Calculated surface energy and work function for films with (11-20) faces

The table below lists the surface energy and work function of 12 films with (11-20) faces, all calculated with PBE in SIESTA.

```
crystal            crystal structure    film  surface energy (J/m²)  work function (eV)
MnTe(11-20)                NiAs type   4.2 Å                  0.231                4.82
CoAgAs4(11-20)                  R-3m   4.2 Å                  0.320                4.75
NiPdTeSe(11-20)                 P3m1   4.0 Å                  0.374                4.59
NaCrSe2(11-20)                  R-3m   3.8 Å                  0.459                4.12
CrAgSe2(11-20)                   R3m   7.5 Å                  0.521                4.81
TiAl4(11-20)                    R-3m   5.9 Å                  1.226                3.65
CoNiSi4(11-20)                  R-3m   3.8 Å                  1.530                4.48
ZrHfNi2Sn2(11-20)                R3m   6.5 Å                  2.020                3.93
MoN(11-20)                   WC type   7.1 Å                  2.061                4.10
NbMoN2(11-20)                   P3m1   5.8 Å                  2.520                3.57
NbVN2(11-20)                   P-6m2   4.3 Å                  2.969                3.45
Os(11-20)                        hcp  12.4 Å                  4.394                4.48
```

On the whole, crystals with a larger work function tend to have a lower surface energy, although the trend is not without exceptions. Os(11-20) and TiAl4(11-20) run against this tendency. Although the work function of Os(11-20) is larger, 4.48 eV as against 3.65 eV, its surface energy (4.394 J/m²) is higher than that of TiAl4(11-20) (1.226 J/m²). Os(11-20) stands out with the highest surface energy, 4.394 J/m², whereas the lowest value, 0.231 J/m², is found for MnTe(11-20).